Each of the 13 point defects in crystals that contain tellurium below appears with its distance to the site's neighbours and change in volume per atom, computed with PET-OMAD-S in UPET 0.3.1.

| crystal | crystal structure | defect | mean distance to neighbours (Å) | change in volume (%) |
|---|---|---|---|---|
| Bi2Sb4Te7Se2 | Cm | 14.3% I | 3.228 | 2.445 |
| ZnCdTe2 | Pmm2 | 8.33% Cl | 2.849 | 0.902 |
| Cu2HgSiTe4 | I-42m | Cd-doped, cell of 40 atoms | 2.818 | -0.037 |
| ZnGaInTe4 | I-4 | Li-doped, cell of 35 atoms | 2.733 | -0.010 |
| Hg4TeS3 | P-4m2 | 12.5% Bi | 2.717 | 4.054 |
| Zn2TeSe | P3m1 | Br-doped, cell of 36 atoms | 2.690 | -0.128 |
| HgCdTe2 | P-4m2 | 25% Al | 2.684 | -0.816 |
| InTe | I4/mcm | 25% Zn | 2.680 | -9.385 |
| PdTe2 | Pa-3 | Co-doped, cell of 24 atoms | 2.571 | -1.950 |
| Hg4TeSe2S | Amm2 | 6.25% Cu | 2.431 | -2.450 |
| ZnTe | zinc blende | B-doped, cell of 32 atoms | 2.332 | -2.261 |
| Al2CuAgTe4 | I-4 | P-doped, cell of 32 atoms | 2.320 | -2.243 |
| Cd2TeSe | R3m | 14.3% N | 2.170 | -4.271 |

On the whole, the distance to the site's neighbours follows the change in volume per atom, with a larger change in volume per atom usually accompanied by a larger distance to the site's neighbours. This does not hold for P-doped Al2CuAgTe4 and InTe with 25% Zn. The change in volume per atom of P-doped Al2CuAgTe4 is larger (-2.243 % against -9.385 %), while its distance to the site's neighbours is smaller (2.320 Å against 2.680 Å). Among these crystals, the largest distance to the site's neighbours belongs to Bi2Sb4Te7Se2 with 14.3% I, at 3.228 Å, and the smallest to Cd2TeSe with 14.3% N, at 2.170 Å.